## Band gap, mean nearest-neighbour distance, effective electron mass and effective hole mass for a set of sheets that contain chlorine

Each of the 6 sheets that contain chlorine in the table was calculated with PBE+D3(BJ) using GPAW, and the columns give their band gap, mean nearest-neighbour distance, effective electron mass and effective hole mass.

```
crystal	form	band gap (eV)	mean nearest-neighbour distance (Å)	electron mass (mₑ)	hole mass (mₑ)
MgCl2	3 layers	5.81	2.502	0.37	5.915
AlAgCl4	single layer	3.16	2.392	0.44	2.242
TiPbCl6	2 layers	1.96	2.420	4.93	1.802
BiTeCl	2 layers	1.06	2.967	0.18	1.609
YCl3	single layer	4.98	2.640	1.62	1.604
CdCl2	single layer	3.97	2.652	0.47	1.088
```

The largest mean nearest-neighbour distance in the table belongs to BiTeCl (2.967 Å), the smallest to AlAgCl4 (2.392 Å). Crystals with a larger effective hole mass tend to have a smaller mean nearest-neighbour distance, although the trend is not without exceptions. MgCl2 and AlAgCl4 show that the rule can fail. The effective hole mass is larger for MgCl2 (5.915 mₑ) than for AlAgCl4 (2.242 mₑ), whereas the mean nearest-neighbour distance is larger for MgCl2 (2.502 Å) than for AlAgCl4 (2.392 Å).